The table below lists the effective hole mass and minimum direct gap I have calculated so far for 9 crystals of three elements, using PBE+D3 in GPAW 26.7.0. The starting point was a set of structures relaxed earlier with r2SCAN. The column of mean atomic mass is derived from the formula of each crystal rather than calculated.

| crystal | structure | hole mass (mₑ) | minimum direct gap (eV) | mean atomic mass (u) |
|---|---|---|---|---|
| LiAgCl2 | R-3m | 1.0 | 2.89 | 46.43 |
| MgCd5S6 | Cm | 0.4 | 1.42 | 64.89 |
| ZnCd5S6 | Cm | 0.3 | 1.20 | 68.32 |
| GaAlSb2 | Pmc2_1 | 0.1 | 0.52 | 85.06 |
| LiCuCl2 | R-3m | 2.1 | 1.75 | 35.35 |
| LiAuCl2 | R-3m | 1.0 | 1.42 | 68.70 |
| Al3SbAs2 | P3m1 | 0.3 | 0.64 | 58.76 |
| AlPO4 | I-4 | 4.1 | 5.89 | 20.33 |
| Cd5HgS6 | Cm | 0.2 | 0.80 | 79.58 |

Broadly, a crystal with a larger effective hole mass also has a larger minimum direct gap in these results. The trend does not hold for LiCuCl2 and LiAgCl2. Although the effective hole mass of LiCuCl2 is larger (2.1 mₑ compared with 1.0 mₑ), its minimum direct gap of 1.75 eV is smaller than the 2.89 eV of LiAgCl2. The 3 crystals that contain sulfur have a mean effective hole mass of 0.3 mₑ, while the others average 1.4 mₑ. AlPO4 comes out with the largest effective hole mass in the table, 4.1 mₑ, while the smallest effective hole mass, 0.1 mₑ, belongs to GaAlSb2.